Here are 6 crystals of space group P3m1 with their net spin moments per atom. The values come from vdW-DF2 calculations run in SIESTA. Before these calculations, the structures had been relaxed with PBEsol. Mean atomic mass is listed for reference. It follows from the formula.

```
crystal   net moment per atom (μB)  mean atomic mass (u)
VW3N4                        0.063                  82.3
VSi3C4                       0.087                  22.9
MgCoO2                       0.744                  28.8
CoNiPd                       0.902                  74.7
Co3Ni2Ru                     0.927                  65.9
Mn2SeS                       2.463                  55.2
```

Mn2SeS has the largest net spin moment per atom in the table at 2.463 μB, and VW3N4 the smallest at 0.063 μB. Within this table, knowing the mean atomic mass doesn't help much in guessing the net spin moment per atom.